## Computed mean nearest-neighbour distance and band gap of selected crystals of three elements

Listed here are 8 crystals of three elements together with their mean nearest-neighbour distance and band gap, each obtained from an r2SCAN+rVV10 calculation in VASP 6.6.1.

```
crystal           mean nearest-neighbour distance (Å)  band gap (eV)
Li3TaO4 (I-43m)                                 1.963           4.92
GeSiC2 (P4/mmm)                                 2.100           0.00
MgZn2O3 (P-3m1)                                 2.111           2.59
YCI (C2/m)                                      2.252           0.00
NbMo3S8 (Imm2)                                  2.415           0.00
MoTeS (P-6m2)                                   2.572           0.00
ZrTiAl6 (P4/nmm)                                2.774           0.00
Sn2SeS (P4/mmm)                                 2.940           0.00
```

Of all entries, Li3TaO4 has the smallest mean nearest-neighbour distance at 1.963 Å, and Sn2SeS the largest at 2.940 Å. Taken as a whole, the table shows a tendency for the mean nearest-neighbour distance to be smaller in crystals whose band gap is larger. MgZn2O3 goes against this trend. Its band gap is larger than that of GeSiC2, 2.59 eV against 0.00 eV. Yet its mean nearest-neighbour distance is larger, 2.111 Å against 2.100 Å.